Calculated minimum direct gaps of crystals of three elements

The minimum direct gaps of 8 crystals of three elements were calculated with PBEsol+D3. The program was SIESTA. The results are in the table. The atomic positions and cells had already been relaxed with PBE. Note the mean atomic mass column. It is taken from the formula, not from the calculations.

```
crystal  structure  minimum direct gap (eV)  mean atomic mass (u)
Mg6SeS5       P3m1                     2.65                  32.1
Zn5CdS6       P3m1                     1.58                  52.6
Ga2InP3     Cmc2_1                     1.07                  57.9
LaInO3        Pnma                     2.64                  60.3
CsGaS2        C2/c                     2.98                  66.7
Cd6SeS5       P3m1                     0.75                  76.1
Ba6GaN5   P6_3/mcm                     0.25                  80.3
RbAuBr3       C2/m                     0.71                 104.4
```

The minimum direct gap and the mean atomic mass mostly move in opposite ways. A crystal with a larger minimum direct gap usually has a lower mean atomic mass. CsGaS2 has a larger minimum direct gap than Zn5CdS6 (2.98 eV against 1.58 eV). Yet its mean atomic mass is higher: 66.7 u against 52.6 u. CsGaS2 has the largest minimum direct gap in the table, 2.98 eV. The smallest minimum direct gap belongs to Ba6GaN5, with 0.25 eV.